For 7 sheets that contain oxygen, the table gives the energy above the bulk and layer spacing calculated with r2SCAN+D3(BJ)-ATM in the unnamed code.

```
crystal,form,energy above the bulk (J/m²),layer spacing (Å)
CuSnO2,4 layers,0.272,4.55
CdMoTeO6,2 layers,0.485,9.05
ZnSn3O4,2 layers,0.368,4.83
MgZnH4O4,2 layers,0.569,4.60
ZnH2O2,2 layers,0.570,4.56
Sn2O3,2 layers,0.295,6.68
NbBr2O,2 layers,0.204,6.82
```

With 0.570 J/m², ZnH2O2 has the highest energy above the bulk listed, while NbBr2O has the lowest at 0.204 J/m². No clear relation between layer spacing and energy above the bulk can be seen in this table. For CuSnO2, layer spacing is 4.55 Å and energy above the bulk is 0.272 J/m². For MgZnH4O4, layer spacing is nearly the same at 4.60 Å, while energy above the bulk is clearly different at 0.569 J/m². The 3 crystals that contain zinc have a mean energy above the bulk of 0.502 J/m², the others one of 0.314 J/m².